# Summary of effective hole mass, effective electron mass and band gap in crystals that contain indium

For 9 crystals that contain indium, effective hole mass, effective electron mass and band gap were calculated with LDA in CP2K and are tabulated below. All crystal structures had been relaxed with PBEsol before these calculations. Unlike the other columns, the mean atomic mass follows from the formula alone.

| crystal | structure | mean atomic mass (u) | hole mass (mₑ) | electron mass (mₑ) | band gap (eV) |
|---|---|---|---|---|---|
| Al3In3As5P | Cm | 69 | 0.12 | 0.05 | 0.614 |
| Al5In2Sb6As | Cm | 84 | 0.13 | 0.06 | 0.561 |
| Al5In2Sb4AsP2 | Cm | 71 | 0.27 | 0.09 | 0.445 |
| In4TeSeS2 | Pm | 91 | 0.34 | 0.24 | 0.390 |
| YSc2InN4 | R3m | 44 | 0.40 | 0.40 | 0.640 |
| Sc3AlInN5 | Imm2 | 35 | 0.48 | 0.32 | 0.719 |
| Al2Ga3InN6 | Cm | 38 | 0.60 | 0.20 | 1.792 |
| Al2Ga3InN6 | P3m1 | 38 | 0.63 | 0.21 | 1.168 |
| Sc2Zn2GaInO8 | Cm | 38 | 1.91 | 0.26 | 1.709 |

Where the effective hole mass is larger, the band gap is usually larger too. This does not hold for In4TeSeS2 and Al3In3As5P. Although In4TeSeS2 has the larger effective hole mass (0.34 mₑ against 0.12 mₑ), its band gap of 0.390 eV is smaller than the 0.614 eV of Al3In3As5P. Mean effective hole mass: 1.05 mₑ for the 3 crystals that contain gallium, 0.29 mₑ for the others. Values of effective hole mass run from 0.12 mₑ (Al3In3As5P) up to 1.91 mₑ (Sc2Zn2GaInO8).